The table below lists the band gap, estimated Vickers hardness, Poisson's ratio and elastic constant C12 of 9 crystals that contain arsenic, as calculated with r2SCAN in VASP.

```
crystal,structure,band gap (eV),estimated Vickers hardness (GPa),Poisson's ratio,C12 (GPa)
Ga3As2P,I-4m2,1.36,7.72,0.224,23.73
Al3GaAs3P,R3m,1.60,7.12,0.251,48.29
Al4SbAs3,P-43m,1.08,6.23,0.253,51.01
Al3AsP2,I-4m2,1.83,7.52,0.258,32.88
AlInAs2,I-42d,1.30,5.52,0.269,50.30
In4Sb3As,P-43m,0.00,3.42,0.289,35.88
In4SbAs3,P-43m,0.00,3.89,0.290,41.37
In2BAsP2,I-4m2,0.24,5.88,0.293,37.55
In4AsN3,P-43m,0.00,6.22,0.330,90.37
```

A tendency can be seen in the table: where the estimated Vickers hardness is higher, the band gap is usually larger too. If In4AsN3 is compared with AlInAs2, the tendency is seen to be reversed. The estimated Vickers hardness of In4AsN3 (6.22 GPa) is higher than that of AlInAs2 (5.52 GPa), whereas its band gap (0.00 eV) is smaller than that of AlInAs2 (1.30 eV). Although the estimated Vickers hardness is almost equal for Al4SbAs3 (6.23 GPa) and In4AsN3 (6.22 GPa), a clear difference in band gap is found, 1.08 eV compared with 0.00 eV.